**Band gap, electron affinity and ionisation energy of films that contain arsenic**

For 17 films that contain arsenic I ran revPBE calculations in GPAW 26.7.0 to get the band gap, electron affinity and ionisation energy. The values are in the table. The crystal structures had been relaxed with PBEsol before these calculations.

| crystal | crystal structure | film | band gap (eV) | electron affinity (eV) | ionisation energy (eV) |
|---|---|---|---|---|---|
| Al3SbAsP(010) | Cm | 6.1 Å | 0.187 | 4.9 | 5.065 |
| GaIn2AsP2(100) | Imm2 | 8.2 Å | 1.243 | 3.8 | 5.019 |
| In2AsP(11-20) | P3m1 | 8.4 Å | 1.482 | 3.6 | 5.071 |
| Al3As2P(010) | Cc | 11.9 Å | 1.039 | 4.3 | 5.359 |
| MgCd2AsP(11-20) | P3m1 | 6.3 Å | 0.187 | 4.6 | 4.802 |
| Ga5As3P2(010) | Cm | 3.9 Å | 1.771 | 3.4 | 5.152 |
| CdGeAs2(110) | – | 8 Å, As at the surface | 0.612 | 4.2 | 4.860 |
| Ga2SbAs(11-20) | R3m | 4.2 Å | 1.363 | 3.4 | 4.770 |
| Cd2Ge2BiAs3(110) | – | 8 Å, Bi at the surface | 0.372 | 3.9 | 4.293 |
| Ga2AsP(11-20) | P3m1 | 7.8 Å | 1.651 | 3.6 | 5.204 |
| AlGa3As2P2(010) | Cm | 5.9 Å | 0.346 | 4.9 | 5.198 |
| Cd2As3I(001) | C2/c | 7.8 Å | 0.383 | 4.2 | 4.617 |
| Al6SbAs5(10-10) | P31m | 18.3 Å | 1.333 | 3.7 | 5.052 |
| InBAsP(11-20) | P3m1 | 3.7 Å | 1.098 | 4.0 | 5.099 |
| In3Sb2As(11-20) | P3m1 | 4.5 Å | 1.321 | 3.3 | 4.645 |
| Al3Ga2AsP4(010) | Cm | 3.9 Å | 2.100 | 3.5 | 5.589 |
| CaYAsS(110) | P4/mmm | 8.5 Å | 0.414 | 3.4 | 3.829 |

Crystals with a larger electron affinity mostly have a smaller band gap, though not in every case. Compare Al6SbAs5(10-10) and CaYAsS(110). The electron affinity of Al6SbAs5(10-10) is larger (3.7 eV against 3.4 eV), and still its band gap is larger (1.333 eV against 0.414 eV). Taking only the 4 crystals that contain cadmium, I get a mean band gap of 0.389 eV. The others give 1.181 eV.